Computed values of ionisation energy and band gap for films with (11-20) faces

Unnamed-code calculations with r2SCAN+D3(BJ) provided the ionisation energy and band gap of the 15 films with (11-20) faces in the table.

| crystal | crystal structure | film | ionisation energy (eV) | band gap (eV) |
|---|---|---|---|---|
| Sr2N(11-20) | R-3m | 7.6 Å | 2.12 | 0.2 |
| BaAgBi(11-20) | P6_3/mmc | 9.8 Å | 3.59 | 0.6 |
| Al2SbP(11-20) | R3m | 14.4 Å | 5.02 | 0.6 |
| ScInN2(11-20) | R-3m | 14.8 Å | 4.29 | 0.8 |
| GaHgSbTe(11-20) | R3m | 8.9 Å | 5.02 | 1.0 |
| MgGeN2(11-20) | P3m1 | 8.1 Å | 5.05 | 1.2 |
| ZnSiN2(11-20) | P3m1 | 4.6 Å | 5.68 | 1.5 |
| GaInAsP(11-20) | R3m | 8.3 Å | 5.35 | 1.5 |
| GaInS3(11-20) | R3c | 6.4 Å | 6.52 | 1.7 |
| ZnAlInO4(11-20) | R3m | 8.2 Å | 6.23 | 2.3 |
| ZnGeO3(11-20) | R-3 | 7.5 Å | 7.48 | 2.6 |
| Zn2SeS(11-20) | P3m1 | 5.8 Å | 6.30 | 3.0 |
| Y2ScAlO6(11-20) | P-6m2 | 7.1 Å | 5.31 | 3.7 |
| LiTaO3(11-20) | R3c | 10.3 Å | 7.26 | 4.0 |
| KClO3(11-20) | R3m | 17.1 Å | 6.67 | 5.6 |

The largest and smallest values of the band gap are those of KClO3(11-20) (5.6 eV) and Sr2N(11-20) (0.2 eV). A higher ionisation energy tends to accompany a larger band gap, though not in every case. Although GaInS3(11-20) has a higher ionisation energy than Y2ScAlO6(11-20) (6.52 eV and 5.31 eV), its band gap of 1.7 eV is smaller than the 3.7 eV of Y2ScAlO6(11-20). The ionisation energy of GaInAsP(11-20) (5.35 eV) is close to that of Y2ScAlO6(11-20) (5.31 eV). Their band gap, however, differs clearly, at 1.5 eV and 3.7 eV.